### Table of mean nearest-neighbour distance and surface energy: films that contain oxygen

Below are the mean nearest-neighbour distance and surface energy for 10 films that contain oxygen. All values are my own calculations, done with rigid-ion Morse in LAMMPS.

```json
[
  {"crystal": "TiO2(001)", "crystal structure": "C2/m", "film": "12.5 Å", "mean nearest-neighbour distance (Å)": 1.83, "surface energy (J/m²)": 0.7},
  {"crystal": "Mg2Ge3O8(100)", "crystal structure": "C2/m", "film": "4.9 Å", "mean nearest-neighbour distance (Å)": 1.87, "surface energy (J/m²)": 0.9},
  {"crystal": "Gd2O3(0001)", "crystal structure": "R-3c", "film": "7.5 Å", "mean nearest-neighbour distance (Å)": 2.20, "surface energy (J/m²)": 1.2},
  {"crystal": "Ca4ZnO5(110)", "crystal structure": "I4/m", "film": "10.6 Å", "mean nearest-neighbour distance (Å)": 2.24, "surface energy (J/m²)": 1.3},
  {"crystal": "MgZnO2(010)", "crystal structure": "Cm", "film": "8.3 Å", "mean nearest-neighbour distance (Å)": 1.94, "surface energy (J/m²)": 1.3},
  {"crystal": "MgZn2O3(11-20)", "crystal structure": "P3m1", "film": "8.2 Å", "mean nearest-neighbour distance (Å)": 1.93, "surface energy (J/m²)": 1.3},
  {"crystal": "ZrTiO4(100)", "crystal structure": "Pmma", "film": "7.8 Å", "mean nearest-neighbour distance (Å)": 1.93, "surface energy (J/m²)": 1.7},
  {"crystal": "BaSrZr2O6(100)", "crystal structure": "I-42m", "film": "5.8 Å", "mean nearest-neighbour distance (Å)": 2.15, "surface energy (J/m²)": 1.8},
  {"crystal": "CaZrO3(100)", "crystal structure": "Pnma", "film": "11.6 Å", "mean nearest-neighbour distance (Å)": 2.13, "surface energy (J/m²)": 2.1},
  {"crystal": "MgTiO3(0001)", "crystal structure": "R-3", "film": "14.0 Å", "mean nearest-neighbour distance (Å)": 1.87, "surface energy (J/m²)": 2.2}
]
```

Set side by side, the surface energies and mean nearest-neighbour distances of these crystals show no clear pattern. I get the largest mean nearest-neighbour distance for Ca4ZnO5(110), at 2.24 Å, and the smallest mean nearest-neighbour distance for TiO2(001), at 1.83 Å.